**Calculated ionisation energy, electron affinity, band gap and surface energy of films with (010) faces that contain phosphorus**

The following table contains calculated ionisation energy, electron affinity, band gap and surface energy for 8 films with (010) faces that contain phosphorus. All calculations used PBEsol and were run in ABINIT 10.8.3.

\begin{tabular}{lrrrrrr}
\hline
crystal & crystal structure & film & ionisation energy (eV) & electron affinity (eV) & band gap (eV) & surface energy (J/m²) \\
\hline
AlGa2InP4(010) & Cm & 9.8 Å & 5.45 & 3.94 & 1.511 & 0.74 \\
Al3GaP4(010) & Cm & 9.6 Å & 5.72 & 4.05 & 1.671 & 0.88 \\
AlGa2As2P(010) & Cm & 7.9 Å & 5.24 & 4.21 & 1.032 & 0.78 \\
Al4GaAsP4(010) & Cm & 7.8 Å & 5.61 & 4.41 & 1.200 & 0.91 \\
Ga3InP4(010) & Cm & 5.9 Å & 5.34 & 4.96 & 0.381 & 0.85 \\
Al2GaP3(010) & Imm2 & 5.8 Å & 5.53 & 5.08 & 0.458 & 1.08 \\
AlGa2AsP2(010) & Cm & 5.9 Å & 5.37 & 5.10 & 0.276 & 0.91 \\
AlGa5P6(010) & Cm & 5.8 Å & 5.50 & 5.20 & 0.305 & 0.93 \\
\hline
\end{tabular}

On the whole, the electron affinity tends to be smaller where the band gap is larger. Al3GaP4(010) and AlGa2InP4(010) provide a counterexample. The band gap of Al3GaP4(010) is larger (1.671 eV against 1.511 eV), but the electron affinity of Al3GaP4(010) is larger (4.05 eV against 3.94 eV).